**Computed net spin moment per atom, degree of spin polarisation near the Fermi level and density of states near the Fermi level of crystals that contain platinum**

I calculated the net spin moment per atom, degree of spin polarisation near the Fermi level and density of states near the Fermi level of 7 crystals that contain platinum with rSCAN in VASP. The results are in the table. The structures used here were relaxed beforehand with PBEsol. Unlike the other columns, the mean atomic mass follows directly from the formula.

\begin{tabular}{lrrrrr}
\hline
crystal & structure & net moment per atom (μB) & degree of spin polarisation (\%) & mean atomic mass (u) & DOS within 0.2 eV of the Fermi level (states/eV per atom) \\
\hline
Fe3Pt & P4/mmm & 2.279 & 65.0 & 90.65 & 0.679 \\
MnFeNiPt & P4mm & 2.047 & 64.0 & 91.14 & 0.762 \\
FeCoPt & C2/m & 1.698 & 65.3 & 103.29 & 0.771 \\
Fe3Ni3Pt2 & P4mm & 1.484 & 54.9 & 91.72 & 0.646 \\
FeCoNiPt & P4/mmm & 1.473 & 38.9 & 92.14 & 0.498 \\
Ni2PdPt & Pmmm & 0.602 & 69.1 & 104.72 & 1.137 \\
NiPt & Imm2 & 0.600 & 62.5 & 126.89 & 0.998 \\
\hline
\end{tabular}

The degree of spin polarisation near the Fermi level ranges from 38.9 % for FeCoNiPt to 69.1 % for Ni2PdPt. Crystals with a higher degree of spin polarisation near the Fermi level mostly have a higher density of states near the Fermi level as well, though not without exceptions. Fe3Pt and NiPt go against this. The degree of spin polarisation near the Fermi level of Fe3Pt is higher (65.0 % against 62.5 %), but its density of states near the Fermi level is lower (0.679 states/eV per atom against 0.998 states/eV per atom).